The rows hold 15 crystals that contain titanium. Their density, volume per atom and formation energy are calculated values, obtained with r2SCAN in VASP. Mean atomic mass comes from the formula alone, not from the calculations.

```
crystal,structure,mean atomic mass (u),density (g/cm³),volume per atom (Å³),formation energy (eV/atom)
TiAg3,P4/mmm,92.9,9.007,17.120,0.0612
TiAl2B6,R-3m,18.5,3.626,8.481,-0.3437
Ti2TaRu4Mo,P4/mmm,97.1,10.809,14.920,-0.4057
TiNb2Al9,C2/m,39.7,4.202,15.694,-0.4683
ZrTiSi2,Cmmm,48.8,4.971,16.307,-0.5039
Ti5Al10Rh,P4mm,38.3,4.105,15.473,-0.5250
TiCu4GeSe3S3,Cm,59.0,4.926,19.881,-0.5827
TiCr3Mo4N8,P3m1,43.7,7.821,9.285,-0.6406
HfTi7Si7Ge,Pm,48.9,5.345,15.201,-0.7763
Ti3Nb3Al2C4,P3m1,43.7,5.546,13.083,-0.8127
Ti4Ni3IrSi4,Pm,56.0,6.950,13.381,-0.9112
Ti3Mo3C2N4,P3m1,42.6,7.003,10.107,-0.9115
Ti3CN2,C2/m,30.6,5.222,9.731,-1.7030
Ti3WO8,Cm,38.0,5.512,11.434,-2.9616
ZrTi2O6,P-3m1,31.4,5.305,9.841,-3.2925
```

Sort the rows by volume per atom, and the mean atomic mass mostly rises along with it. One exception is TiNb2Al9. Its volume per atom is larger than that of Ti4Ni3IrSi4, 15.694 Å³ against 13.381 Å³. Yet its mean atomic mass is lower, 39.7 u against 56.0 u. Compare also ZrTiSi2 and Ti2TaRu4Mo. ZrTiSi2 has the larger volume per atom: 16.307 Å³, while Ti2TaRu4Mo has 14.920 Å³. Its mean atomic mass is nevertheless lower: 48.8 u, while Ti2TaRu4Mo has 97.1 u. At the top for volume per atom stands TiCu4GeSe3S3, with 19.881 Å³. At the bottom stands TiAl2B6, with 8.481 Å³.